Films that contain nitrogen, calculated density of states near the Fermi level and work function

Calculated values of density of states near the Fermi level and work function for 8 films that contain nitrogen follow. Method: WC. Program: SIESTA 5.4.2. Geometries come from a prior relaxation with PBE.

\begin{tabular}{lrrrr}
\hline
crystal & crystal structure & film & DOS within 0.2 eV of the Fermi level (states/eV per atom) & work function (eV) \\
\hline
VWN2(10-10) & P-3m1 & 4.9 Å & 0.6 & 4.60 \\
WN(11-20) & WC type & 11.5 Å & 0.5 & 4.29 \\
Ti3CN2(001) & Immm & 9.1 Å & 0.5 & 2.77 \\
TiNbCN(110) & P4/mmm & 6.6 Å & 0.4 & 3.34 \\
ZrN(10-10) & NiAs type & 8.3 Å & 0.4 & 2.62 \\
ZrHf2CN2(010) & Imm2 & 6.9 Å & 0.3 & 2.50 \\
Ta2Nb3N5(010) & Amm2 & 22.2 Å & 0.3 & 4.21 \\
Zr2HfCN2(010) & Immm & 6.9 Å & 0.2 & 2.53 \\
\hline
\end{tabular}

The work function is largest for VWN2(10-10) and smallest for ZrHf2CN2(010), at 4.60 eV and 2.50 eV. Crystals with a larger work function mostly have a higher density of states near the Fermi level. Ta2Nb3N5(010) is an exception: its work function is larger than that of Ti3CN2(001) (4.21 eV against 2.77 eV), yet its density of states near the Fermi level is lower (0.3 states/eV per atom against 0.5 states/eV per atom). Mean work function: 2.55 eV for the 3 crystals that contain zirconium, 3.84 eV for the rest. WN(11-20) and Ta2Nb3N5(010) have nearly the same work function (4.29 eV and 4.21 eV) but clearly different density of states near the Fermi level (0.5 states/eV per atom and 0.3 states/eV per atom).